Crystals of two elements and their band gaps

The following table contains calculated values: the band gaps of 15 crystals of two elements, obtained with mBJ in VASP. The crystal structures had been relaxed with r2SCAN before these calculations. Of the quantities listed, only the mean atomic mass is obtained from the formula rather than from the calculations.

```
crystal  structure  band gap (eV)  mean atomic mass (u)
HfS2         Fd-3m          1.548                 80.87
PbTe     NiAs type          0.526                167.40
ZnS            R3m          3.750                 48.72
CaH2        rutile          4.712                 14.03
GaN       wurtzite          3.120                 41.87
Au2S3         Fdd2          0.708                 98.02
CaCl2         Pnnm          6.692                 36.99
SnS2         Fd-3m          2.060                 60.94
Ge3N4         P31c          3.754                 39.13
InAs          Pa-3          0.000                 94.87
GaAs      wurtzite          1.502                 72.32
PbO2          Pa-3          0.000                 79.73
CoSi         P2_13          0.000                 43.51
SnS      rock salt          0.000                 75.38
Al2O3         R-3c          7.992                 20.39
```

The mean atomic mass and the band gap tend to move in opposite directions: where the mean atomic mass is higher, the band gap is usually smaller. Not every pair follows this pattern. For HfS2 the mean atomic mass is 80.87 u and for CoSi it is 43.51 u, so HfS2 has the higher mean atomic mass, yet the band gap of HfS2, 1.548 eV, is larger than the 0.000 eV of CoSi. Another case that does not follow the tendency concerns Au2S3 and SnS. Au2S3 has the higher mean atomic mass of the two (98.02 u compared with 75.38 u), whereas its band gap is larger, at 0.708 eV compared with 0.000 eV for SnS.